**Maximum zone-centre phonon frequency without LO shift, density and minimum optical phonon frequency in crystals of three elements**

The table below lists the maximum zone-centre phonon frequency without LO shift, density and minimum optical phonon frequency of 14 crystals of three elements, all calculated with PET-OMat-S in UPET 0.3.1.

```json
[
  {"crystal": "CoNiRu2", "structure": "P2/m", "max. phonon at Γ, no LO shift (cm⁻¹)": 269, "density (g/cm³)": 10.367, "min. optical phonon at Γ (cm⁻¹)": -152},
  {"crystal": "Zn3SnS4", "structure": "P4/mmm", "max. phonon at Γ, no LO shift (cm⁻¹)": 282, "density (g/cm³)": 4.884, "min. optical phonon at Γ (cm⁻¹)": -120},
  {"crystal": "LaPt2Si", "structure": "R-3m", "max. phonon at Γ, no LO shift (cm⁻¹)": 300, "density (g/cm³)": 11.249, "min. optical phonon at Γ (cm⁻¹)": 80},
  {"crystal": "Mg2SeS", "structure": "R-3m", "max. phonon at Γ, no LO shift (cm⁻¹)": 337, "density (g/cm³)": 3.429, "min. optical phonon at Γ (cm⁻¹)": 128},
  {"crystal": "GaIn3P4", "structure": "R3m", "max. phonon at Γ, no LO shift (cm⁻¹)": 345, "density (g/cm³)": 4.458, "min. optical phonon at Γ (cm⁻¹)": 45},
  {"crystal": "GaInS3", "structure": "Cm", "max. phonon at Γ, no LO shift (cm⁻¹)": 373, "density (g/cm³)": 3.692, "min. optical phonon at Γ (cm⁻¹)": 54},
  {"crystal": "Ni3PtSi8", "structure": "Cmmm", "max. phonon at Γ, no LO shift (cm⁻¹)": 393, "density (g/cm³)": 5.839, "min. optical phonon at Γ (cm⁻¹)": 54},
  {"crystal": "GaIn3N4", "structure": "Cm", "max. phonon at Γ, no LO shift (cm⁻¹)": 589, "density (g/cm³)": 6.528, "min. optical phonon at Γ (cm⁻¹)": 88},
  {"crystal": "HfCrN2", "structure": "Pmm2", "max. phonon at Γ, no LO shift (cm⁻¹)": 615, "density (g/cm³)": 10.743, "min. optical phonon at Γ (cm⁻¹)": 195},
  {"crystal": "MoTeO4", "structure": "Cmmm", "max. phonon at Γ, no LO shift (cm⁻¹)": 615, "density (g/cm³)": 5.998, "min. optical phonon at Γ (cm⁻¹)": -179},
  {"crystal": "Nb2MoN3", "structure": "I4/mmm", "max. phonon at Γ, no LO shift (cm⁻¹)": 624, "density (g/cm³)": 8.241, "min. optical phonon at Γ (cm⁻¹)": -168},
  {"crystal": "Cr3MoO8", "structure": "Pm", "max. phonon at Γ, no LO shift (cm⁻¹)": 656, "density (g/cm³)": 4.529, "min. optical phonon at Γ (cm⁻¹)": -31},
  {"crystal": "ScTaO4", "structure": "C2/c", "max. phonon at Γ, no LO shift (cm⁻¹)": 795, "density (g/cm³)": 7.070, "min. optical phonon at Γ (cm⁻¹)": 97},
  {"crystal": "WMoO6", "structure": "P4/n", "max. phonon at Γ, no LO shift (cm⁻¹)": 983, "density (g/cm³)": 5.527, "min. optical phonon at Γ (cm⁻¹)": -90}
]
```

The minimum optical phonon frequency ranges from −179 cm⁻¹ for MoTeO4 up to 195 cm⁻¹ for HfCrN2. In this table, the minimum optical phonon frequency and the density show no clear relation to each other. Of the crystals in the table, 4 contain molybdenum. Their mean minimum optical phonon frequency is −117 cm⁻¹, against 47 cm⁻¹ for the others.

Phonon frequencies are normally positive. When the table shows a negative one, it stands for an imaginary frequency, a sign that the crystal is not stable as built here.